**Calculated change in volume per atom and substitution energy of gallium-doped crystals that contain silicon**

The table below gives the change in volume per atom and substitution energy for 7 gallium-doped crystals that contain silicon. All values were obtained from PBEsol calculations carried out in VASP.

| crystal | crystal structure | defect | change in volume (%) | substitution energy (eV) |
|---|---|---|---|---|
| Si14GeSn | P-42m | Ga-doped, cell of 32 atoms | 0.387 | 0.447 |
| Si5Ge3 | R3m | Ga-doped, cell of 32 atoms | 0.415 | 0.391 |
| Si2Ge | P3m1 | Ga-doped, cell of 24 atoms | 0.508 | 0.368 |
| WSi2 | I4/mmm | Ga-doped, cell of 27 atoms | 0.620 | 0.645 |
| HgSiN2 | R3m | Ga-doped, cell of 28 atoms | 1.040 | 0.569 |
| Ni2SiO4 | spinel | Ga-doped, cell of 28 atoms | 1.502 | 2.839 |
| SrSiO3 | cubic perovskite | Ga-doped, cell of 40 atoms | 2.674 | 3.168 |

In general, the change in volume per atom increases with the substitution energy, so that a higher substitution energy mostly goes along with a larger change in volume per atom. Comparing Ga-doped Si14GeSn and Ga-doped Si2Ge shows a deviation from this behaviour, since Ga-doped Si14GeSn combines a higher substitution energy (0.447 eV against 0.368 eV) with a change in volume per atom that is smaller (0.387 % against 0.508 %).

The defects were treated as neutral, and their energies are referenced to atoms exchanged with the pure elements.